Data on maximum atomic spin moment, maximum gap near the Fermi level, substitution energy and change in volume per atom for sulfur-doped crystals

Covered here: 7 sulfur-doped crystals, each with its maximum atomic spin moment, maximum gap near the Fermi level, substitution energy and change in volume per atom as calculated by PBEsol in Quantum ESPRESSO.

```
crystal   crystal structure                     defect  max. spin moment of an atom (μB)  max. gap near the Fermi level (eV)  substitution energy (eV)  change in volume (%)
Ba2HF3                  R3m  S-doped, cell of 24 atoms                             0.325                                3.60                       5.8                  5.03
LiF                wurtzite  S-doped, cell of 36 atoms                             0.508                                4.76                       6.5                  4.95
Si3N4                P6_3/m  S-doped, cell of 42 atoms                             0.026                                2.79                       5.6                  2.64
Cs2TiCl6              Fm-3m  S-doped, cell of 36 atoms                             0.442                                1.40                       2.9                  0.14
Na3ClO                Pm-3m  S-doped, cell of 40 atoms                             0.191                                2.25                       2.5                 -0.17
RbBr              rock salt  S-doped, cell of 32 atoms                             0.792                                3.39                       3.3                 -0.35
Cs2IF                P4/mbm  S-doped, cell of 32 atoms                             0.767                                2.44                       2.6                 -1.85
```

Across the table, substitution energy mostly increases along with change in volume per atom, so a larger change in volume per atom tends to mean a higher substitution energy. S-doped Ba2HF3 and S-doped LiF run against this tendency: S-doped Ba2HF3 has the larger change in volume per atom of the two (5.03 % against 4.95 %), yet its substitution energy is lower (5.8 eV against 6.5 eV). Among all entries, S-doped Ba2HF3 shows the largest change in volume per atom (5.03 %) and S-doped Cs2IF the smallest (-1.85 %). Each defect is neutral, and its energy assumes atoms exchanged with the pure elements.